## Table of band gaps for crystals that contain selenium

The table lists the band gaps of 17 crystals that contain selenium, calculated with PBE in PySCF. Structural relaxation had been done separately, with PBEsol. The mean atomic mass was not a calculated result but followed from the formula.

| crystal | mean atomic mass (u) | band gap (eV) |
|---|---|---|
| SrSe (rock salt) | 83.3 | 2.463 |
| Pb4Se3S (R-3m) | 137.2 | 0.290 |
| CdPbSeS (R3m) | 107.7 | 0.541 |
| TaNbCu6Se8 (P-42m) | 80.4 | 1.459 |
| BaSe (rock salt) | 108.2 | 1.968 |
| Eu2TeSe (P4/mmm) | 127.6 | 0.000 |
| EuSe (rock salt) | 115.5 | 0.000 |
| CdPbSe2 (P4/mmm) | 119.4 | 0.000 |
| Ba2TeSe (P4/mmm) | 120.3 | 1.576 |
| Ga2Ag2Te2SeS (P3m1) | 90.2 | 0.000 |
| Y2Nb2SeSN4 (P-6m2) | 53.1 | 0.000 |
| Pb3TeSe2 (I4/mmm) | 151.2 | 0.277 |
| Pb2SeS (P4/mmm) | 131.4 | 0.174 |
| GeSnSb4Se8 (Cm) | 93.6 | 0.000 |
| InMo3Se3 (P6_3/m) | 91.4 | 0.000 |
| Pb6Te4SeS (Cmmm) | 155.4 | 0.245 |
| CaSe (rock salt) | 59.5 | 2.011 |

We saw no clear link between the mean atomic mass and the band gap of these crystals. Although CdPbSeS and BaSe were nearly equal in mean atomic mass (107.7 u, 108.2 u), the band gap was 0.541 eV for CdPbSeS and 1.968 eV for BaSe.